Mean nearest-neighbour distance and surface energy for a set of films with (001) faces

For 7 films with (001) faces, the mean nearest-neighbour distance and surface energy were calculated with PBEsol using VASP 6.6.1. The values are given below.

\begin{tabular}{lrrrr}
\hline
crystal & crystal structure & film & mean nearest-neighbour distance (Å) & surface energy (J/m²) \\
\hline
ZnSnSb2(001) & P-4m2 & 9.4 Å & 2.85 & 0.2 \\
PtI2(001) & P2\_1/c & 10.0 Å & 2.60 & 0.5 \\
Al(001) & fcc & 6.0 Å & 2.84 & 1.1 \\
PdSi(001) & Pmmn & 10.0 Å & 2.43 & 1.2 \\
Al4SiO8(001) & C2/m & 14.8 Å & 1.77 & 1.9 \\
SiGeO4(001) & P-42\_1m & 16.8 Å & 1.80 & 2.6 \\
TaNi2(001) & I4/mmm & 7.8 Å & 2.53 & 2.8 \\
\hline
\end{tabular}

A larger mean nearest-neighbour distance mostly goes together with a lower surface energy in this table. An exception is found for TaNi2(001) and Al4SiO8(001): TaNi2(001) has the larger mean nearest-neighbour distance of the two (2.53 Å against 1.77 Å), yet its surface energy is higher (2.8 J/m² against 1.9 J/m²). The lowest surface energy is obtained for ZnSnSb2(001) (0.2 J/m²) and the highest surface energy for TaNi2(001) (2.8 J/m²).